Shown below are 9 point defects in crystals that contain chromium with their maximum atomic spin moment and density of states near the Fermi level. All values were calculated with r2SCAN using VASP 6.6.1. Structural relaxation was done beforehand with PBE, a different method from that of the calculations themselves.

```
crystal    crystal structure                               defect  max. spin moment of an atom (μB)  DOS within 0.4 eV of the Fermi level (states/eV per atom)
Cr2Se3                   R-3                               25% Sn                               3.3                                                      0.241
Cr5Te8                 P-3m1                                20% V                               3.3                                                      0.307
CrSb2                 I4/mcm         Sb vacancy, cell of 23 atoms                               3.4                                                      0.547
CrAlMo                  I4mm         Mo vacancy, cell of 26 atoms                               2.1                                                      0.567
TiCrCN                   R3m          C vacancy, cell of 27 atoms                               2.5                                                      0.349
NaCrN2                 I-42d  Na-on-Cr antisite, cell of 32 atoms                               1.3                                                      0.150
HfTaCr4N6               P3m1                               25% Ru                               2.7                                                      0.336
CrSi2                 I4/mmm  Cr-on-Si antisite, cell of 27 atoms                               2.6                                                      0.247
Ti4Cr2CN               P-3m1          N vacancy, cell of 31 atoms                               2.9                                                      0.644
```

The density of states near the Fermi level ranges from 0.150 states/eV per atom for the Na-on-Cr antisite in NaCrN2 to 0.644 states/eV per atom for the N vacancy in Ti4Cr2CN. Knowing the maximum atomic spin moment of a crystal in this table says little about its density of states near the Fermi level.